The table lists the effective electron mass, effective hole mass and band gap of 7 crystals that contain aluminium. All values were calculated with PBE+D3 in VASP. The crystal structures were relaxed with PBEsol before these calculations.

| crystal | electron mass (mₑ) | hole mass (mₑ) | band gap (eV) |
|---|---|---|---|
| Al2PBr (Pmn2_1) | 0.97 | 1.4 | 1.345 |
| LaAlO3 (Imma) | 0.67 | 1.6 | 3.827 |
| Al4AsP3 (Amm2) | 0.31 | 0.3 | 1.331 |
| AlGa5N6 (P3m1) | 0.20 | 0.5 | 2.180 |
| AlGaInN3 (P2_1) | 0.19 | 0.5 | 1.718 |
| AlInS3 (R3c) | 0.15 | 0.7 | 1.673 |
| AlIn4As3P2 (I-4m2) | 0.04 | 0.1 | 0.458 |

In the table, the band gap ranges from 0.458 eV for AlIn4As3P2 to 3.827 eV for LaAlO3. So LaAlO3 has the largest band gap and AlIn4As3P2 the smallest band gap. There is a trend in the table. Crystals with a larger band gap tend to have a larger effective hole mass. An exception is AlGa5N6. Its band gap is larger than that of Al2PBr, at 2.180 eV against 1.345 eV. Its effective hole mass is smaller, though, at 0.5 mₑ against 1.4 mₑ. Of the crystals in the table, 3 contain phosphorus. On average, their band gap is 1.045 eV. For the remaining ones it is 2.349 eV. A similar band gap does not mean a similar effective hole mass. Al2PBr and Al4AsP3 have 1.345 eV and 1.331 eV for band gap. For effective hole mass they have 1.4 mₑ and 0.3 mₑ.